Consider the following 15 crystals of space group R3m that contain selenium. Their volume per atom, density and minimum direct gap were calculated using GPAW at the r2SCAN level, and the results are given in the table. The mean atomic mass is simply worked out from the formula, and so stands apart from the calculated values.

```
crystal,mean atomic mass (u),volume per atom (Å³),density (g/cm³),minimum direct gap (eV)
NaSeCN,31.99,21.60,2.46,3.8
Na2Li2SeS,28.48,21.06,2.25,3.3
ZnAlPSe,50.58,21.45,3.92,2.7
SrMgTeSe,79.62,28.57,4.63,2.5
Mg2TeSe,63.80,29.88,3.54,2.4
BaMgTeSe,92.05,31.33,4.88,2.4
NbAg3Te3Se,109.79,32.14,5.67,1.7
ZnPbTeSe,119.79,33.69,5.90,1.6
GaTlSeS,96.28,22.96,6.96,1.3
InTlSeS,107.56,25.60,6.98,1.2
ZnCdSe2,83.93,25.57,5.45,1.2
InTlSe2,119.29,27.09,7.31,1.0
TlBiTeSe,154.98,32.77,7.85,0.6
Tl3Se3N,123.44,26.57,7.72,0.4
LiBSe2,43.92,18.21,4.00,0.3
```

At one end of the range of minimum direct gaps stands NaSeCN, with 3.8 eV. At the other end is LiBSe2, with 0.3 eV. Crystals with a higher density tend, on the whole, to have a smaller minimum direct gap. Compare GaTlSeS with LiBSe2. The density of GaTlSeS is higher (6.96 g/cm³ against 4.00 g/cm³), while its minimum direct gap is larger (1.3 eV against 0.3 eV).